**Crystals of space group Cm, with calculated volume per atom and formation energy**

The following values of volume per atom and formation energy were obtained by calculation for 10 crystals of space group Cm. All calculations used MACE-MPA-0 as implemented in MACE.

<table>
<tr><th>crystal</th><th>volume per atom (Å³)</th><th>formation energy (eV/atom)</th></tr>
<tr><td>Ta3Nb3AsP5</td><td>15.83</td><td>-0.862</td></tr>
<tr><td>Ga3InSb4</td><td>31.28</td><td>-0.146</td></tr>
<tr><td>Mg5PbSe4S2</td><td>27.80</td><td>-1.130</td></tr>
<tr><td>GaIn2As2P</td><td>26.63</td><td>-0.275</td></tr>
<tr><td>Ni8Si7Ge</td><td>12.28</td><td>-0.483</td></tr>
<tr><td>In4SbAs3</td><td>31.29</td><td>-0.207</td></tr>
<tr><td>Al2AsP</td><td>21.94</td><td>-0.558</td></tr>
<tr><td>CoNiCu</td><td>11.25</td><td>0.064</td></tr>
<tr><td>Nb3Co3Ni5</td><td>12.66</td><td>-0.189</td></tr>
<tr><td>Al2Ga3Sb3As2</td><td>27.09</td><td>-0.241</td></tr>
</table>

A plot of the volume per atom against the formation energy for these crystals would show no clear trend. Averaged over the 3 crystals that contain nickel, the volume per atom is 12.06 Å³, against 25.98 Å³ for the remaining crystals.